For 6 point defects in crystals that contain palladium I calculated the maximum shift of a host atom and outward shift of the neighbours with LDA, running the calculations in the unnamed plane-wave code. The results are in the table that follows.

| crystal | crystal structure | defect | max. shift of a host atom (Å) | mean outward shift of neighbours (Å) |
|---|---|---|---|---|
| Pd | fcc | Pd vacancy, cell of 26 atoms | 0.0 | -0.042 |
| La7PdRuTe2 | Cm | Ru-on-La antisite (site 1 of 7), cell of 33 atoms | 0.8 | -0.391 |
| CoPdTe4 | P2/m | Pd-on-Co antisite, −1.6% biaxial strain in the (001) plane, cell of 24 atoms | 0.2 | 0.145 |
| ZnHgPd6 | P-6m2 | Zn-on-Pd antisite (site 1 of 2), cell of 24 atoms | 0.1 | -0.021 |
| CrPdO2 | C2/m | O vacancy, cell of 31 atoms | 0.4 | -0.193 |
| K2PdC2 | P-3m1 | C vacancy, cell of 29 atoms | 0.8 | -0.673 |

I find the largest outward shift of the neighbours for the Pd-on-Co antisite in CoPdTe4, 0.145 Å, and the smallest for the C vacancy in K2PdC2, -0.673 Å. On the whole, the maximum shift of a host atom is smaller where the outward shift of the neighbours is larger, though not in every case. The Pd-on-Co antisite in CoPdTe4 and the Pd vacancy in Pd go against this: with 0.145 Å against -0.042 Å, the Pd-on-Co antisite in CoPdTe4 has the larger outward shift of the neighbours, while its maximum shift of a host atom (0.2 Å) is larger than that of the Pd vacancy in Pd (0.0 Å).